We calculated the band gaps of 13 crystals that contain magnesium with LDA, using FLEUR. The results are listed below. The geometries used here come from earlier relaxations with PBE+D3(BJ). The column for mean atomic mass comes from the formula, not from the calculations.

```json
[
  {"crystal": "MgHgI4 (P-4m2)", "mean atomic mass (u)": 122.1, "band gap (eV)": 1.54},
  {"crystal": "Mg2BiTe2 (P6_3/mmc)", "mean atomic mass (u)": 102.6, "band gap (eV)": 0.00},
  {"crystal": "MgI2 (CdI2 type)", "mean atomic mass (u)": 92.7, "band gap (eV)": 3.34},
  {"crystal": "Mg2SbTe2 (P6_3/mmc)", "mean atomic mass (u)": 85.1, "band gap (eV)": 0.00},
  {"crystal": "MgZnBr4 (C2/m)", "mean atomic mass (u)": 68.2, "band gap (eV)": 3.07},
  {"crystal": "Mg2AsI (R3m)", "mean atomic mass (u)": 62.6, "band gap (eV)": 0.64},
  {"crystal": "MgHgCl4 (P-4m2)", "mean atomic mass (u)": 61.1, "band gap (eV)": 2.12},
  {"crystal": "Mg2AsBr (R3m)", "mean atomic mass (u)": 50.9, "band gap (eV)": 0.00},
  {"crystal": "MgZnBrN (R3m)", "mean atomic mass (u)": 45.9, "band gap (eV)": 1.16},
  {"crystal": "MgSnO2 (P2_1/m)", "mean atomic mass (u)": 43.8, "band gap (eV)": 1.70},
  {"crystal": "Mg2AsCl (R3m)", "mean atomic mass (u)": 39.7, "band gap (eV)": 0.00},
  {"crystal": "MgF2 (rutile)", "mean atomic mass (u)": 20.8, "band gap (eV)": 6.59},
  {"crystal": "MgSiN2 (P-6m2)", "mean atomic mass (u)": 20.1, "band gap (eV)": 0.00}
]
```

In this table the mean atomic mass and the band gap show no clear relation. Averaged over the 3 crystals that contain arsenic, the band gap is 0.21 eV. For the rest it is 1.95 eV.

With LDA, calculated band gaps tend to come out smaller than measured values.